Crystals of space group C2/m and their calculated mean nearest-neighbour distance and formation energy

The mean nearest-neighbour distance and formation energy of the 9 crystals of space group C2/m in the following table are calculated values, obtained with SevenNet-l3i5 as implemented in SevenNet. The mean atomic mass is fixed by the formula of each crystal and is therefore not a calculated quantity.

```
crystal	mean nearest-neighbour distance (Å)	mean atomic mass (u)	formation energy (eV/atom)
Ni2Cu2Ru	2.50	69	0.1488
HfTi2C3	2.20	52	-0.9012
Ta2Nb3N5	2.17	71	-0.9324
Li7InO4	1.88	19	-1.3878
SiGe3O8	1.84	31	-1.8450
Nb2O5	1.88	38	-2.4560
HfSi3O8	1.82	33	-2.7174
La2ScInO6	2.17	53	-3.0037
Lu2Si2O7	1.74	47	-3.2789
```

There is a general tendency for the formation energy to be higher in crystals whose mean nearest-neighbour distance is larger. This is not without exceptions. La2ScInO6, whose mean nearest-neighbour distance of 2.17 Å is larger than that of SiGe3O8 (1.84 Å), has a formation energy of -3.0037 eV/atom, which is lower than the -1.8450 eV/atom of SiGe3O8. Among the entries, Ni2Cu2Ru has the largest mean nearest-neighbour distance at 2.50 Å, while Lu2Si2O7 has the smallest, at 1.74 Å. HfTi2C3 and La2ScInO6 have nearly the same mean nearest-neighbour distance, 2.20 Å and 2.17 Å, but clearly different values of the formation energy, -0.9012 eV/atom and -3.0037 eV/atom.